## Electron affinity, ionisation energy and band gap of films with (010) faces

The table lists electron affinity, ionisation energy and band gap for 11 films with (010) faces, calculated with PW91 in SIESTA 5.4.2. Geometry relaxation was done separately, with PBE.

```
crystal               crystal structure                     film  electron affinity (eV)  ionisation energy (eV)  band gap (eV)
BaAu2PbO4(010)                     C2/m                    7.6 Å                    4.37                   4.585            0.2
HfVO4(010)                           Pc                    4.9 Å                    4.90                   5.174            0.3
Al5Ga5In5Sb6As9(010)                  –  10 Å, Sb at the surface                    3.93                   4.279            0.3
AlGa2As3(010)                      Imm2                    6.1 Å                    4.78                   5.170            0.4
GeSnO4(010)                        Cmmm                   10.0 Å                    6.37                   7.116            0.7
Ge2SnTe2Se(010)                      Cm                    4.2 Å                    3.87                   4.648            0.8
Ba6SiGeI4(010)                     Fdd2                    7.1 Å                    1.20                   2.002            0.8
AlGaInAs3(010)                        –  10 Å, As at the surface                    4.04                   4.911            0.9
Si4GeSn(010)                       Imm2          6.1 Å, H-capped                    3.52                   4.647            1.1
YScInN3(010)                       Imm2                    4.7 Å                    2.24                   3.702            1.5
Ti2N2O(010)                      Cmc2_1                   12.1 Å                    2.39                   4.330            1.9
```

The table shows a tendency toward a smaller electron affinity in crystals with a larger band gap. GeSnO4(010) and BaAu2PbO4(010) depart from this. The band gap of GeSnO4(010) is larger (0.7 eV against 0.2 eV), but its electron affinity is larger (6.37 eV against 4.37 eV). Of the crystals listed, Ti2N2O(010) has the largest band gap and BaAu2PbO4(010) the smallest.